## Table of elastic constant C33, elastic constant C12 and volume per atom for crystals of three elements

The elastic constant C33, elastic constant C12 and volume per atom below were calculated for 13 crystals of three elements with MACE-MPA-0, using MACE 0.3.16. The mean atomic mass follows from the formula alone and was not calculated.

| crystal | structure | C33 (GPa) | C12 (GPa) | mean atomic mass (u) | volume per atom (Å³) |
|---|---|---|---|---|---|
| HfGeO4 | I4_1/amd | 429.7 | 81.29 | 52.5 | 11.857 |
| Ta3Co7Mo3 | R3m | 390.0 | 166.14 | 95.6 | 13.065 |
| Zr3MoN4 | P-6m2 | 357.0 | 145.60 | 53.2 | 11.787 |
| Zr3Ta2Si3 | P6_3/mcm | 334.3 | 127.93 | 90.0 | 17.793 |
| Ti3Nb3C4 | P-3m1 | 288.8 | 105.39 | 47.0 | 13.058 |
| Al5CuRu4 | P-6m2 | 255.2 | 84.07 | 60.3 | 13.873 |
| Zr2TiN | P6_3/mmc | 185.0 | 80.08 | 61.1 | 17.016 |
| Al3Ni2Ag3 | P4mm | 183.3 | 111.98 | 65.2 | 15.002 |
| Sc3In2N5 | R3m | 182.8 | 98.51 | 43.5 | 15.274 |
| TiCu9Pt2 | P4/mmm | 155.5 | 120.21 | 84.2 | 13.019 |
| CaTa2Pb2 | P4/nmm | 152.3 | 109.93 | 163.3 | 25.001 |
| ScInS2 | R3m | 73.0 | 22.79 | 56.0 | 22.877 |
| Sr3GeTe | P3m1 | 37.4 | 32.62 | 92.6 | 37.357 |

HfGeO4 has the highest elastic constant C33 in the table, 429.7 GPa, and Sr3GeTe the lowest elastic constant C33, 37.4 GPa. On the whole, the volume per atom is smaller where the elastic constant C33 is higher. Compare Zr3Ta2Si3 and TiCu9Pt2: the elastic constant C33 of Zr3Ta2Si3 is higher (334.3 GPa against 155.5 GPa), but its volume per atom is larger (17.793 Å³ against 13.019 Å³).